Films with (001) faces that contain zinc: mean nearest-neighbour distance, surface energy and band gap

Below are 9 films with (001) faces that contain zinc. For each, mean nearest-neighbour distance, surface energy and band gap were computed with PBEsol in Quantum ESPRESSO.

```
crystal       crystal structure    film  mean nearest-neighbour distance (Å)  surface energy (J/m²)  band gap (eV)
ZnSnSb2(001)              P-4m2   4.7 Å                                 2.88                  0.225           0.00
ZnBeHg2(001)               P2_1  12.6 Å                                 2.39                  0.416           0.00
NaZnF3(001)                Pnma   8.1 Å                                 2.04                  0.498           3.72
CaZnAg(001)                C2/m   5.3 Å                                 2.69                  0.709           0.00
ZnSiO3(001)                C2/m  16.6 Å                                 1.77                  0.761           2.78
SrZnO2(001)                Pnma  16.9 Å                                 2.07                  1.055           1.97
Zn(001)                     fcc   7.7 Å                                 2.70                  1.068           0.00
ZnPt(001)                 P2_13   7.3 Å                                 2.53                  1.489           0.00
Ta2ZnO6(001)           P4_2/mnm   4.6 Å                                 1.85                  2.789           0.64
```

The largest mean nearest-neighbour distance belongs to ZnSnSb2(001) (2.88 Å), and the smallest mean nearest-neighbour distance to ZnSiO3(001) (1.77 Å). Sort the rows by band gap, and the mean nearest-neighbour distance mostly falls. NaZnF3(001) and ZnSiO3(001) go against this. NaZnF3(001) has the larger band gap (3.72 eV against 2.78 eV) but the larger mean nearest-neighbour distance (2.04 Å against 1.77 Å).